We calculate the elastic constant C33, volume per atom, elastic constant C44 and shear modulus of 8 crystals that contain cobalt with EAM, using LAMMPS 22 Jul 2025, and collect the values in the table below.

<table>
<tr><th>crystal</th><th>structure</th><th>C33 (GPa)</th><th>volume per atom (Å³)</th><th>C44 (GPa)</th><th>shear modulus (GPa)</th></tr>
<tr><td>Co9Ni2Pt</td><td>P4/mmm</td><td>219.05</td><td>11.334</td><td>99</td><td>62</td></tr>
<tr><td>Co2NiCu2</td><td>R3m</td><td>267.78</td><td>11.371</td><td>54</td><td>64</td></tr>
<tr><td>Fe2Co2Ni3Pt</td><td>P4mm</td><td>195.61</td><td>11.402</td><td>102</td><td>58</td></tr>
<tr><td>Fe8CoNi3</td><td>P-3m1</td><td>263.48</td><td>11.434</td><td>37</td><td>40</td></tr>
<tr><td>Fe2CoPd</td><td>R3m</td><td>257.06</td><td>12.519</td><td>44</td><td>48</td></tr>
<tr><td>CoNiPdPt</td><td>P4mm</td><td>225.52</td><td>12.900</td><td>90</td><td>60</td></tr>
<tr><td>Fe6CoPd5</td><td>P4/mmm</td><td>180.52</td><td>13.079</td><td>86</td><td>51</td></tr>
<tr><td>CoCuAu</td><td>P3m1</td><td>223.37</td><td>13.602</td><td>37</td><td>38</td></tr>
</table>

A larger volume per atom tends to go with a lower shear modulus in this table. The tendency does not hold between CoNiPdPt and Fe8CoNi3: the volume per atom is 12.900 Å³ for CoNiPdPt and 11.434 Å³ for Fe8CoNi3, but the shear modulus is 60 GPa for CoNiPdPt and 40 GPa for Fe8CoNi3, so CoNiPdPt has the higher shear modulus. The volume per atom hardly separates Co2NiCu2 (11.371 Å³) from Fe8CoNi3 (11.434 Å³), while the shear modulus does: 64 GPa against 40 GPa. The highest shear modulus belongs to Co2NiCu2 (64 GPa), the lowest to CoCuAu (38 GPa). Among the 3 crystals that contain platinum, the mean shear modulus is 60 GPa, against 48 GPa for all other entries.